# Phonon-limited resistivity at 300 K, Poisson's ratio, Drude plasma energy and bulk modulus for a set of crystals of three elements

Table contents: phonon-limited resistivity at 300 K, Poisson's ratio, Drude plasma energy and bulk modulus of 13 crystals of three elements, from PBEsol calculations performed with the unnamed plane-wave code.

```
crystal          resistivity from phonons at 300 K (μΩ cm)  Poisson's ratio  Drude plasma energy (eV)  bulk modulus (GPa)
TaNbGe (P3m1)                                        27.66             0.39                      4.75              168.52
ZrNbSi2 (R-3m)                                       52.98             0.32                      3.61              139.58
TaMoN2 (Pmm2)                                        20.41             0.26                      4.80              366.32
Ti2AlW (P4/mmm)                                      23.45             0.28                      4.21              153.64
Al4CuRh (I422)                                       15.76             0.37                      6.31              126.52
Ba3MgO (Pm-3m)                                       72.92             0.31                      3.37               29.58
HfTaSi (Fmmm)                                        27.85             0.23                      3.98              185.18
Ta2RuW (P4/mmm)                                      12.78             0.32                      4.26              270.37
TaVC2 (R-3m)                                         31.13             0.21                      5.42              326.42
NiIrSi2 (Pmm2)                                       24.10             0.30                      4.71              221.12
Ta2VN3 (P-6)                                         17.93             0.25                      2.81              305.62
Ta2NbN3 (P-6)                                        11.27             0.25                      3.25              317.97
Al3CoCu (P3m1)                                        6.61             0.23                      4.72              133.77
```

Among the listed crystals, phonon-limited resistivity at 300 K is highest for Ba3MgO (72.92 μΩ cm) and lowest for Al3CoCu (6.61 μΩ cm). Bulk modulus and phonon-limited resistivity at 300 K show no systematic correlation here.